### Calculated distance to the site's neighbours and change in volume per atom for point defects in crystals that contain silicon

The following 16 point defects in crystals that contain silicon were calculated with PBEsol in VASP, and the table reports their distance to the site's neighbours and change in volume per atom.

| crystal | crystal structure | defect | mean distance to neighbours (Å) | change in volume (%) |
|---|---|---|---|---|
| MgSi2B2 | Pnnm | 25% N | 1.636 | −10.61 |
| Si | R-3 | 6.25% C, −1% biaxial strain in the (0001) plane | 2.001 | −3.23 |
| Si7Ge | R-3m | N-doped, +0.8% biaxial strain in the (0001) plane, cell of 32 atoms | 2.235 | −2.82 |
| Sc5Si3 | P6_3/mcm | Zr-doped, cell of 32 atoms | 3.202 | −0.28 |
| PtSi | Pnma | 6.25% Pd | 2.656 | −0.14 |
| PdPt3Si4 | Pm | Zn-doped, cell of 32 atoms | 2.656 | 0.06 |
| Si3Ge2Sn | P3m1 | Ga-doped, cell of 24 atoms | 2.427 | 0.17 |
| SiGeO4 | Cmmm | 6.25% N, +2% biaxial strain in the (001) plane | 1.874 | 0.54 |
| TiSi4C5 | R3m | Al-doped, cell of 40 atoms | 1.995 | 0.84 |
| CoSi | P2_13 | As-doped, cell of 32 atoms | 2.551 | 0.92 |
| Zr2TiPtSi4 | Pm | 6.25% As, −2% biaxial strain in the (001) plane | 2.786 | 1.10 |
| FeSi | P2_13 | Ru-doped, cell of 32 atoms | 2.571 | 1.44 |
| TiSi6C7 | R3m | 14.3% B | 2.070 | 3.07 |
| CoNiSi4 | P4/mmm | Zn-doped, cell of 24 atoms | 2.446 | 3.70 |
| Si5SnC6 | R3 | 10% In | 2.153 | 4.06 |
| Ni5Pt3Si4 | P3m1 | 8.33% Bi | 2.750 | 5.00 |

The distance to the site's neighbours and the change in volume per atom appear to be unrelated for the crystals considered here.